**Crystals of space group Pmmm: volume per atom and formation energy**

Listed here are 11 crystals of space group Pmmm with their volume per atom and formation energy. The values come from calculations with PBE, run in VASP. PBE usually gives volumes slightly larger than measured, and so densities slightly too low.

| crystal | volume per atom (Å³) | formation energy (eV/atom) |
|---|---|---|
| Ir2RuWO8 | 11.1 | -1.141 |
| HfTi2VSi4 | 15.0 | -0.422 |
| Ti3TaSi4 | 15.0 | -0.453 |
| Pd5Pt | 15.3 | -0.010 |
| Sc4AlInFe2 | 18.1 | -0.311 |
| HfTi3 | 18.6 | 0.081 |
| ZnAlCuAs2 | 20.2 | 0.148 |
| SiGeSn2S8 | 22.1 | -0.098 |
| CaZrIn10Rh2 | 23.0 | -0.319 |
| SiGeSn2Se8 | 26.2 | -0.030 |
| SiGeSn2Te8 | 33.5 | 0.186 |

In this set the volume per atom is largest for SiGeSn2Te8 (33.5 Å³) and smallest for Ir2RuWO8 (11.1 Å³). A higher formation energy goes, on the whole, with a larger volume per atom. Against the trend, Pd5Pt combines a higher formation energy than CaZrIn10Rh2 (-0.010 eV/atom versus -0.319 eV/atom) with a smaller volume per atom (15.3 Å³ versus 23.0 Å³). In the comparison of ZnAlCuAs2 with SiGeSn2Se8, too, the tendency does not hold. With 0.148 eV/atom, ZnAlCuAs2 has the higher formation energy of the two (SiGeSn2Se8: -0.030 eV/atom), yet its volume per atom of 20.2 Å³ is smaller than the 26.2 Å³ found for SiGeSn2Se8. Among the 3 crystals that contain germanium, the volume per atom averages 27.3 Å³. The remaining crystals average 17.0 Å³. With each step down the group, the volume per atom increases: SiGeSn2S8 22.1 Å³, SiGeSn2Se8 26.2 Å³, SiGeSn2Te8 33.5 Å³.